The table below lists the surface energy and mean nearest-neighbour distance of 18 films that contain niobium. All values were calculated with MACE-MPA-0 in MACE 0.3.16.

| crystal | crystal structure | film | surface energy (J/m²) | mean nearest-neighbour distance (Å) |
|---|---|---|---|---|
| NbSiAs(100) | P4/nmm | 7.0 Å | 1.86 | 2.58 |
| NbFeCoSi(110) | F-43m | 4.1 Å | 1.77 | 2.41 |
| Ta2Nb2C3(11-20) | R3m | 4.7 Å | 2.82 | 2.10 |
| Nb2CO(10-10) | R-3m | 5.5 Å | 1.95 | 2.10 |
| NbSi2C3(11-20) | P3m1 | 4.7 Å | 2.01 | 1.88 |
| Nb2MnCrP2(100) | Pmn2_1 | 7.0 Å | 2.09 | 2.41 |
| TiNbP2(100) | Imm2 | 9.9 Å | 2.33 | 2.46 |
| NbNO(110) | I4_1md | 4.2 Å | 1.45 | 1.91 |
| Nb3W2Mo(11-20) | P3m1 | 9.1 Å | 2.59 | 2.72 |
| Nb2AsP(010) | Imm2 | 3.4 Å | 1.83 | 2.47 |
| TaNbCN(11-20) | P3m1 | 4.5 Å | 2.48 | 2.11 |
| NbInO4(001) | P2/c | 5.2 Å | 0.96 | 1.94 |
| HfNbCN(11-20) | R3m | 4.8 Å | 2.71 | 2.17 |
| Ba2LaNbO6(010) | C2/m | 12.1 Å | 1.01 | 2.18 |
| NbNi4P2(001) | P4_2/mnm | 7.0 Å | 2.05 | 2.30 |
| NbPt2(001) | Immm | 8.5 Å | 2.00 | 2.83 |
| Li2TaNbO6(010) | Amm2 | 13.3 Å | 0.29 | 1.91 |
| HfTaNbC3(11-20) | P3m1 | 9.5 Å | 2.84 | 2.17 |

The lowest surface energy in this set, 0.29 J/m², belongs to Li2TaNbO6(010), and the highest surface energy, 2.84 J/m², belongs to HfTaNbC3(11-20). No clear relation between surface energy and mean nearest-neighbour distance can be seen in this table. NbSi2C3(11-20) and NbPt2(001) have nearly the same surface energy, 2.01 J/m² and 2.00 J/m², but clearly different values of mean nearest-neighbour distance: 1.88 Å for NbSi2C3(11-20) and 2.83 Å for NbPt2(001).